### Table of work function and density of states near the Fermi level for films with (11-20) faces that contain titanium

The table below lists the work function and density of states near the Fermi level of 9 films with (11-20) faces that contain titanium, all calculated with LDA in CP2K. The geometries used here were relaxed with PBE first.

| crystal | crystal structure | film | work function (eV) | DOS within 0.2 eV of the Fermi level (states/eV per atom) |
|---|---|---|---|---|
| TiMoC(11-20) | P3m1 | 7.5 Å | 3.77 | 0.788 |
| Ti(11-20) | P6/mmm | 4.6 Å | 3.88 | 2.212 |
| Ti2PN(11-20) | R-3m | 6.4 Å | 4.30 | 0.604 |
| Ti4Al2CN(11-20) | P-3m1 | 7.6 Å | 3.37 | 0.738 |
| TiMoHN(11-20) | R3m | 7.4 Å | 3.89 | 0.602 |
| Ti2AlN(11-20) | P6_3/mmc | 7.5 Å | 3.40 | 0.656 |
| ZrTiGe2(11-20) | P-6m2 | 4.0 Å | 4.29 | 1.082 |
| Ti4CN3(11-20) | R-3m | 7.5 Å | 3.68 | 0.401 |
| Ti4InSbC2(11-20) | P-6m2 | 8.0 Å | 3.97 | 0.649 |

Of all the crystals here, Ti4CN3(11-20) has the lowest density of states near the Fermi level, 0.401 states/eV per atom, and Ti(11-20) the highest, 2.212 states/eV per atom. Sorting by density of states near the Fermi level tells little about work function. The two look unrelated in this set. 5 of the crystals contain nitrogen. Their density of states near the Fermi level averages 0.600 states/eV per atom, while the others come to 1.183 states/eV per atom.